The table lists the maximum gap near the Fermi level, change in volume per atom and distance to the site's neighbours of 7 lanthanum-doped crystals, as calculated with PBEsol in VASP.

```
crystal    crystal structure                      defect  max. gap near the Fermi level (eV)  change in volume (%)  mean distance to neighbours (Å)
Ba2TaGaO6              Fm-3m  La-doped, cell of 40 atoms                                 3.9                -0.673                           2.7570
YAlO3                   Imma  La-doped, cell of 40 atoms                                 4.3                 0.990                           2.4180
HfSnO4                Pmn2_1  La-doped, cell of 24 atoms                                 2.2                 5.477                           2.3306
MgZn2O3                I-4m2  La-doped, cell of 30 atoms                                 1.4                 4.934                           2.2635
Mg3Zn5O8                  Pm  La-doped, cell of 32 atoms                                 1.5                 4.608                           2.2601
Ba2ZrSnO6             P4/mmm  La-doped, cell of 40 atoms                                 3.3                 3.632                           2.2504
MgZnO2                   R3m  La-doped, cell of 32 atoms                                 1.1                 4.991                           2.2370
```

The smallest distance to the site's neighbours was calculated for La-doped MgZnO2 and the largest for La-doped Ba2TaGaO6, with values of 2.2370 Å and 2.7570 Å respectively. Where the distance to the site's neighbours is larger, the maximum gap near the Fermi level is mostly larger too. One exception is given by La-doped MgZn2O3, whose distance to the site's neighbours (2.2635 Å) is larger than that of La-doped Ba2ZrSnO6 (2.2504 Å) while its maximum gap near the Fermi level (1.4 eV) is smaller than that of La-doped Ba2ZrSnO6 (3.3 eV). The 3 crystals that contain zinc have a mean distance to the site's neighbours of 2.2535 Å. For the others, the mean is 2.4390 Å.